The volume per atom and minimum optical phonon frequency of 7 crystals of space group P-43m were computed at the PBE level with CP2K. The table below collects the results.

```
crystal	volume per atom (Å³)	min. optical phonon at Γ (cm⁻¹)
Rb4SnS4	36.05	30
KSrIn3P4	30.87	59
SrLiIn3P4	26.99	61
Ge7Sn	25.59	62
Si7Ge	20.78	121
Sn3C5	13.42	142
SnC7	8.13	322
```

The calculated volume per atom was largest for Rb4SnS4 (36.05 Å³) and smallest for SnC7 (8.13 Å³). Ranking the entries by volume per atom gave the opposite sequence to ranking them by minimum optical phonon frequency, in every position.